Using the unnamed code with PBE, the density and volume per atom were calculated for 10 crystals of space group P2_1/m. The table below shows what came out.

<table>
<tr><th>crystal</th><th>density (g/cm³)</th><th>volume per atom (Å³)</th></tr>
<tr><td>K6InAs3</td><td>2.75</td><td>34.641</td></tr>
<tr><td>NiPdSiGe</td><td>7.63</td><td>14.466</td></tr>
<tr><td>PdRuSi2</td><td>7.68</td><td>14.260</td></tr>
<tr><td>PbSeO3</td><td>6.57</td><td>16.899</td></tr>
<tr><td>CsPH2O4</td><td>3.08</td><td>15.474</td></tr>
<tr><td>PdPtSiGe</td><td>10.43</td><td>16.014</td></tr>
<tr><td>Co5AgPd</td><td>9.51</td><td>12.694</td></tr>
<tr><td>InAu2Sb</td><td>11.32</td><td>23.118</td></tr>
<tr><td>BiSb</td><td>7.93</td><td>34.619</td></tr>
<tr><td>ZrHfSi2</td><td>7.75</td><td>17.457</td></tr>
</table>

Among these crystals, the density is highest for InAu2Sb, where it reaches 11.32 g/cm³. It is lowest for K6InAs3, at 2.75 g/cm³. The density and the volume per atom show no clear connection in these results. The density of a crystal is its mean atomic mass divided by its volume per atom. With the mass in u and the volume in Å³, multiplying by 1.6605 gives the density in g/cm³.